## Table of crystals of three elements with minimum optical phonon frequency, maximum zone-centre phonon frequency without LO shift and volume per atom

Here we collect minimum optical phonon frequency, maximum zone-centre phonon frequency without LO shift and volume per atom of 12 crystals of three elements, each value calculated with PBE using CP2K.

| crystal | structure | min. optical phonon at Γ (cm⁻¹) | max. phonon at Γ, no LO shift (cm⁻¹) | volume per atom (Å³) |
|---|---|---|---|---|
| MoSiO4 | Cmmm | 138 | 851.41 | 9.56 |
| HfNbO4 | C2/m | -31 | 809.09 | 14.04 |
| ZrHfC2 | P4/mmm | 178 | 548.68 | 12.83 |
| Al4BiP3 | Amm2 | 45 | 418.80 | 23.53 |
| VMoSi2 | Pmmm | -130 | 406.28 | 13.75 |
| Pt2SiGe | Pmn2_1 | 31 | 379.65 | 16.17 |
| Al2CuIr | P4/mmm | 99 | 379.47 | 13.55 |
| HfTiSe4 | Imma | -81 | 267.81 | 24.30 |
| Ca2SbCl | P3m1 | 67 | 230.80 | 34.77 |
| Ba4Sb2O | I4/mmm | -26 | 219.61 | 37.92 |
| HgZnTe2 | P3m1 | 45 | 182.12 | 33.58 |
| Ag4Br3Cl | Pm-3m | 20 | 121.36 | 24.12 |

Ba4Sb2O has the largest volume per atom in the table, at 37.92 Å³, and MoSiO4 the smallest, at 9.56 Å³. We see a general tendency for a larger volume per atom to go with a lower maximum zone-centre phonon frequency without LO shift. Al4BiP3 and Al2CuIr do not fit the tendency. With the larger volume per atom (23.53 Å³ against 13.55 Å³), Al4BiP3 still has the higher maximum zone-centre phonon frequency without LO shift (418.80 cm⁻¹ against 379.47 cm⁻¹). We split the table: 3 crystals contain silicon and average 13.16 Å³ for the volume per atom, the remaining ones 24.29 Å³. PBE usually overestimates volumes slightly compared with measurement. The densities are therefore slightly too low. In the phonon table, a minus sign marks an imaginary frequency. Such a frequency shows that the crystal is not stable in the form given here.